We ran MACE-MPA-0 calculations in MACE on 11 crystals that contain silicon, and the table shows the resulting Poisson's ratio and formation energy.

| crystal | Poisson's ratio | formation energy (eV/atom) |
|---|---|---|
| MgSiAs2 (P3m1) | 0.37 | −0.160 |
| Co3Pd2Si10 (C2/m) | 0.37 | −0.368 |
| ZrTi2PtSi4 (Pm) | 0.34 | −0.647 |
| CaMgSiCO6 (R3) | 0.32 | −2.511 |
| CoPd2PtSi4 (Pm) | 0.32 | −0.588 |
| HfSiN2O (Cc) | 0.31 | −1.894 |
| ZrPtSiGe (Pmm2) | 0.31 | −0.641 |
| Hf3Rh3Si2Ge (P-6) | 0.31 | −1.002 |
| Zn3Si2GeP6 (C2) | 0.30 | −0.267 |
| Si9Ge (I-4) | 0.26 | 0.004 |
| HfSi2GeO8 (P-1) | 0.25 | −2.679 |

Taken as a group, the 5 crystals that contain germanium have a mean Poisson's ratio of 0.29, the others one of 0.34. Knowing the formation energy of a crystal here does not tell you much about its Poisson's ratio, since the two are not related in any obvious way.